# Computed band gaps for crystals of space group P-3

The table below lists the band gaps of 14 crystals of space group P-3, calculated with HSE06@PBE in GPAW. Structural relaxation had been carried out beforehand with PBEsol, and the resulting structures were used without further change. The column for the mean atomic mass is derived from the formula of each crystal rather than from the calculations.

```json
[
  {"crystal": "Na2SnAs2S6", "mean atomic mass (u)": 46.08, "band gap (eV)": 1.66},
  {"crystal": "K2SnAs2S6", "mean atomic mass (u)": 49.01, "band gap (eV)": 2.01},
  {"crystal": "CsSbP2O8", "mean atomic mass (u)": 37.05, "band gap (eV)": 5.07},
  {"crystal": "Na2TeO3", "mean atomic mass (u)": 36.93, "band gap (eV)": 4.45},
  {"crystal": "BaAl2Si2O8", "mean atomic mass (u)": 28.88, "band gap (eV)": 6.76},
  {"crystal": "Mg4Ta2O9", "mean atomic mass (u)": 40.21, "band gap (eV)": 2.39},
  {"crystal": "Ba3P6N8O6", "mean atomic mass (u)": 35.04, "band gap (eV)": 6.01},
  {"crystal": "K2TeO3", "mean atomic mass (u)": 42.30, "band gap (eV)": 4.74},
  {"crystal": "K3NaSe2O6", "mean atomic mass (u)": 32.85, "band gap (eV)": 5.74},
  {"crystal": "K2SnF6", "mean atomic mass (u)": 34.54, "band gap (eV)": 7.68},
  {"crystal": "KNa3Te2O6", "mean atomic mass (u)": 38.27, "band gap (eV)": 4.73},
  {"crystal": "K3NaTe2O6", "mean atomic mass (u)": 40.96, "band gap (eV)": 4.76},
  {"crystal": "BaGa2Si2O8", "mean atomic mass (u)": 35.46, "band gap (eV)": 6.10},
  {"crystal": "Tl2SnAs2S6", "mean atomic mass (u)": 79.06, "band gap (eV)": 1.71}
]
```

Of the crystals in the table, K2SnF6 has the largest band gap (7.68 eV) and Na2SnAs2S6 the smallest (1.66 eV). As a general tendency, rather than a rule, the crystals with a higher mean atomic mass are those with a smaller band gap.

The tendency does not hold for K3NaTe2O6 and Na2TeO3. The mean atomic mass is 40.96 u for K3NaTe2O6 and 36.93 u for Na2TeO3, but the band gap of K3NaTe2O6, 4.76 eV, is larger than the 4.45 eV of Na2TeO3. The mean band gap is 1.79 eV for the 3 crystals that contain arsenic and 5.31 eV for those that do not.